# Calculated maximum gap near the Fermi level, change in volume per atom and distance to the site's neighbours of point defects in crystals that contain germanium

Using GPAW with PBEsol, the maximum gap near the Fermi level, change in volume per atom and distance to the site's neighbours were calculated for 17 point defects in crystals that contain germanium, and the results are gathered in the table.

```
crystal	crystal structure	defect	max. gap near the Fermi level (eV)	change in volume (%)	mean distance to neighbours (Å)
ZrHfGe2O8	I-4m2	In-doped, cell of 36 atoms	3.68	2.216	1.9645
MgZnGe2O6	R3	Si-doped, cell of 40 atoms	3.10	-1.157	1.8214
HfGeO4	Pmn2_1	Ta-doped, cell of 24 atoms	1.75	0.254	2.0058
Zn4SiGeO8	P3m1	N-doped, cell of 28 atoms	1.48	-0.230	1.7226
Ge3N4	P6_3/m	6.25% C	1.14	1.062	1.8998
ZnCdGe2P4	I-4	In-doped, cell of 32 atoms	0.92	1.091	2.5401
GeO2	rutile	6.25% F	0.89	3.546	2.0770
MgGeP2	I-42d	Bi-doped, cell of 32 atoms	0.53	2.643	2.6654
Si3Ge2	Cm	Al-doped, cell of 30 atoms	0.43	0.781	2.4436
Si2Ge	P3m1	Al-doped, cell of 24 atoms	0.37	1.135	2.4347
Si3Ge	R3m	C-doped, cell of 48 atoms	0.37	-2.788	1.9986
Si3Ge5	Cm	B-doped, cell of 32 atoms	0.36	-2.684	2.1256
Sr2Ca2SiGe	Pmn2_1	La-doped, cell of 24 atoms	0.34	0.421	3.0341
SiGe	Cm	C-doped, cell of 32 atoms	0.34	-4.214	2.0122
SiGe3	Cm	Al-doped, cell of 36 atoms	0.31	0.335	2.4491
Si14GeSn	P-42m	Sb-doped, cell of 32 atoms	0.22	1.370	2.5883
Si5Ge	Cm	25% Sb	0.21	1.526	2.5774
```

The distance to the site's neighbours and the maximum gap near the Fermi level tend to run counter to each other, with a larger distance to the site's neighbours generally accompanied by a smaller maximum gap near the Fermi level. In-doped ZnCdGe2P4 does not fit this tendency: its distance to the site's neighbours is larger than that of C-doped SiGe (2.5401 Å against 2.0122 Å), yet its maximum gap near the Fermi level is larger (0.92 eV against 0.34 eV). Of the crystals in the table, 5 contain oxygen. Their mean distance to the site's neighbours is 1.9183 Å, against 2.3974 Å for the others. At one end of the range sits La-doped Sr2Ca2SiGe, with a distance to the site's neighbours of 3.0341 Å. At the other end is N-doped Zn4SiGeO8, with 1.7226 Å.